Crystals that contain zinc: minimum direct gaps

This table gives calculated minimum direct gaps for 8 crystals that contain zinc. The method is HSE06, and the calculations were done in the unnamed plane-wave code. The structures come from an earlier relaxation with PBEsol. The mean atomic mass comes from the formula alone, not from the calculations.

```
crystal,structure,minimum direct gap (eV),mean atomic mass (u)
Mg5ZnO6,Cm,4.7,23.57
SrZnSn2O6,R3,3.5,48.64
ZnTe,R3m,2.4,96.49
ZnCd3HgS5,Cm,1.8,76.35
NaZnP,P4/nmm,1.8,39.78
ZnCd3HgTe5,Cm,1.3,124.12
ZnCd3HgSe5,Cm,1.2,99.81
ZnHgTeSe,R3m,0.6,118.14
```

The minimum direct gap ranges from 0.6 eV for ZnHgTeSe to 4.7 eV for Mg5ZnO6. Where the mean atomic mass is higher, the minimum direct gap is mostly smaller.

Not every crystal fits. ZnTe has the higher mean atomic mass (96.49 u, against 39.78 u for NaZnP) but the larger minimum direct gap (2.4 eV, against 1.8 eV). The 4 crystals that contain mercury have a mean minimum direct gap of 1.2 eV. For the others, the mean is 3.1 eV. Consider ZnCd3HgS5 1.8 eV, ZnCd3HgSe5 1.2 eV, ZnCd3HgTe5 1.3 eV. Going down the group, the minimum direct gap changes without a single direction.